## Crystals that contain silicon, calculated effective electron mass and band gap

This table covers 6 crystals that contain silicon. Listed are effective electron mass and band gap, calculated at the revTPSS level with VASP 6.6.1. Before the calculations, each structure was relaxed with PBE. Mean atomic mass is taken from the formula and is not an output of the calculations.

```
crystal       structure  electron mass (mₑ)  mean atomic mass (u)  band gap (eV)
SiGe2Sn3N8           Pm                0.18                 45.82          0.870
Si3GeO8            Cmmm                0.38                 23.74          3.765
HfSi3Ge2N8           Cm                0.29                 37.15          1.484
Li4Cd2SiGeO8         C2                0.43                 30.08          2.675
Si9Ge5               Cm                0.25                 43.99          0.507
MnSiCO               Cm                1.25                 27.76          1.341
```

At the top of the effective electron mass range is MnSiCO with 1.25 mₑ. At the bottom is SiGe2Sn3N8 with 0.18 mₑ. Crystals with a larger effective electron mass mostly have a lower mean atomic mass.

An exception: Li4Cd2SiGeO8 has an effective electron mass of 0.43 mₑ against 0.38 mₑ for Si3GeO8, so the larger value, but a mean atomic mass of 30.08 u against 23.74 u, which is higher. Of the crystals, 3 contain oxygen. Their effective electron mass averages 0.69 mₑ, against 0.24 mₑ for the remainder.